# Density of states near the Fermi level and formation energy of crystals that contain hafnium

Using GPAW at the r2SCAN level, we calculated the density of states near the Fermi level and formation energy of 12 crystals that contain hafnium. The values are listed below. Unlike the other columns, the mean atomic mass was not calculated. It is fixed by the formula of each crystal.

| crystal | DOS within 0.2 eV of the Fermi level (states/eV per atom) | formation energy (eV/atom) | mean atomic mass (u) |
|---|---|---|---|
| HfMoCN (R3m) | 0.4 | −0.86 | 75.1 |
| Hf2NbC3 (I4/mmm) | 0.2 | −1.00 | 81.0 |
| HfMo2 (cubic Laves) | 0.5 | −0.17 | 123.5 |
| HfTiW2Mo2 (Imm2) | 0.5 | −0.07 | 131.0 |
| HfTaNbN3 (Amm2) | 0.4 | −1.37 | 82.4 |
| HfNb2CN2 (P3m1) | 0.4 | −1.21 | 67.4 |
| HfAlNi (P-62m) | 0.4 | −0.68 | 88.1 |
| HfNi2Sb (P6_3/mmc) | 0.7 | −0.55 | 104.4 |
| HfTiSi2 (R-3m) | 0.2 | −0.53 | 70.6 |
| HfZn3 (I4/mmm) | 0.3 | −0.17 | 93.7 |
| HfTaWC3 (I4mm) | 0.3 | −0.55 | 96.6 |
| Hf2TaC (Imm2) | 0.8 | −0.15 | 137.5 |

The formation energy ranges from −1.37 eV/atom for HfTaNbN3 to −0.07 eV/atom for HfTiW2Mo2. The mean atomic mass and the formation energy broadly move together. A crystal with a higher mean atomic mass will usually have a higher formation energy, though not always. Compare HfTaNbN3 with HfTiSi2: HfTaNbN3 has the higher mean atomic mass (82.4 u against 70.6 u) but the lower formation energy (−1.37 eV/atom against −0.53 eV/atom). For the 3 crystals that contain niobium, the mean formation energy comes to −1.19 eV/atom. For all other crystals it is −0.41 eV/atom.